## Surface energy and mean nearest-neighbour distance in a set of films with (100) faces

Here are surface energy and mean nearest-neighbour distance for 9 films with (100) faces. Every value was calculated with PET-OMAD-S+D3(BJ), using UPET.

\begin{tabular}{lrrrr}
\hline
crystal & crystal structure & film & surface energy (J/m²) & mean nearest-neighbour distance (Å) \\
\hline
ZnCdHgTe3(100) & Imm2 & 6.7 Å & 0.48 & 2.6788 \\
Al5AsP4(100) & I-4 & 13.2 Å & 1.79 & 2.3389 \\
Sc5InN6(100) & C2/m & 20.5 Å & 1.99 & 2.1949 \\
Ag3PS4(100) & Pmn2\_1 & 7.5 Å & 0.64 & 2.1891 \\
Sc5AlN6(100) & C2/m & 4.7 Å & 3.72 & 2.0888 \\
Sr2MgWO6(100) & I4/m & 8.3 Å & 1.79 & 1.9822 \\
HfO2(100) & P4\_2/nmc & 3.6 Å & 1.40 & 1.9740 \\
AlGaO3(100) & C2/m & 11.7 Å & 1.08 & 1.8383 \\
SnSiO4(100) & Pmn2\_1 & 7.4 Å & 1.98 & 1.8178 \\
\hline
\end{tabular}

No clear trend links mean nearest-neighbour distance to surface energy in this set. With mean nearest-neighbour distance values of 2.1949 Å and 2.1891 Å, Sc5InN6(100) and Ag3PS4(100) are nearly matched, whereas their surface energy comes out at 1.99 J/m² and 0.64 J/m².